For 8 crystals that contain zirconium, the Young's modulus, formation energy, density and bulk modulus were calculated with SevenNet-0+D3(BJ) using SevenNet 0.13.0, and the results are given in the following table.

```
crystal     structure  Young's modulus (GPa)  formation energy (eV/atom)  density (g/cm³)  bulk modulus (GPa)
LaY3Zr4O14       R-3m                 204.36                      −3.518             5.52              164.06
Zr3PbO8          Cmmm                 183.86                      −2.749             6.29              177.64
ZrHfCl8            P2                  15.69                      −1.986             3.44               11.37
Sc4Zr3O12         R-3                 203.41                      −3.497             4.63              170.86
Zr3HfSe6S2         Pm                  47.80                      −1.416             5.81               33.41
ZrGeO4         Pmn2_1                 238.98                      −2.516             5.58              205.05
MgZr2O5          Cmcm                 143.26                      −3.220             4.35              140.96
CaLa2ZrO6      P2_1/c                 145.87                      −3.421             5.78              127.36
```

On the whole, where the bulk modulus was higher, the Young's modulus was higher too. One exception was Zr3PbO8, whose bulk modulus of 177.64 GPa was higher than the 164.06 GPa of LaY3Zr4O14, while its Young's modulus, 183.86 GPa, was lower than that of LaY3Zr4O14, 204.36 GPa. Not all of these crystals were necessarily accessible in practice. The calculations did not address this, and some structures were purely hypothetical.